### Isotopically pure lattice thermal conductivity at 300 K, volume per atom and maximum zone-centre phonon frequency without LO shift of crystals that contain indium

Below, the isotopically pure lattice thermal conductivity at 300 K, volume per atom and maximum zone-centre phonon frequency without LO shift of 11 crystals that contain indium are shown. These values were obtained from PBEsol calculations in the unnamed plane-wave code. It cannot be concluded from calculations of this kind that every crystal listed can be made. Some of them exist only on paper.

```
crystal            lattice thermal conductivity at 300 K, single isotopes (W/(m K))  volume per atom (Å³)  max. phonon at Γ, no LO shift (cm⁻¹)
In2BiAs (I-42d)                                                                   4                32.664                                 205.8
In7Sb3As4 (R3m)                                                                   8                30.913                                 208.4
AlIn2Sb2As (P3m1)                                                                10                30.514                                 340.6
InCuTe2 (P-4m2)                                                                   9                29.615                                 177.3
GaInSbAs (Pmc2_1)                                                                10                28.278                                 226.2
AlIn3As2P2 (R3m)                                                                 18                25.390                                 420.8
Ga2InAs3 (Imm2)                                                                  18                24.376                                 258.6
AlGa2InP4 (Amm2)                                                                 35                21.423                                 413.3
Ga2In5N7 (R3m)                                                                   48                14.310                                 663.8
NbInO4 (C2/m)                                                                     6                14.235                                 881.7
Al2In3N5 (I-4m2)                                                                 55                13.282                                 684.2
```

Crystals with a larger volume per atom mostly have a lower maximum zone-centre phonon frequency without LO shift. This is a tendency, not a strict rule. Against this tendency, the maximum zone-centre phonon frequency without LO shift of In7Sb3As4 (208.4 cm⁻¹) is higher than that of InCuTe2 (177.3 cm⁻¹), although In7Sb3As4 has a larger volume per atom (30.913 Å³ against 29.615 Å³). Of these crystals, 6 contain arsenic. Their mean volume per atom is 28.689 Å³. For the others, it is 18.573 Å³. The volume per atom ranges from 13.282 Å³ for Al2In3N5 to 32.664 Å³ for In2BiAs.